For 9 crystals of space group R3m, the density, volume per atom and density of states near the Fermi level were calculated with PBEsol using Quantum ESPRESSO 7.5, and the results are given below.

```
crystal     density (g/cm³)  volume per atom (Å³)  DOS within 0.2 eV of the Fermi level (states/eV per atom)
CoNiPt2              16.165                 13.04                                                      1.116
Cu2PtRh              13.577                 13.00                                                      1.063
Ti2InN                6.654                 14.01                                                      0.582
AlFeAs2Se6            4.701                 24.96                                                      0.537
KTiSe2                4.427                 22.97                                                      0.504
Si5GeC2               3.417                 14.40                                                      0.240
Al2CuAg2              7.237                 15.29                                                      0.234
In5Sb4N               5.856                 30.49                                                      0.183
Hg2PI                 7.426                 31.25                                                      0.067
```

A higher density of states near the Fermi level is, as a rule, accompanied by a smaller volume per atom. The tendency does not hold for AlFeAs2Se6 and Si5GeC2. Although the density of states near the Fermi level of AlFeAs2Se6, 0.537 states/eV per atom, is higher than that of Si5GeC2, 0.240 states/eV per atom, its volume per atom of 24.96 Å³ is larger than the 14.40 Å³ of Si5GeC2.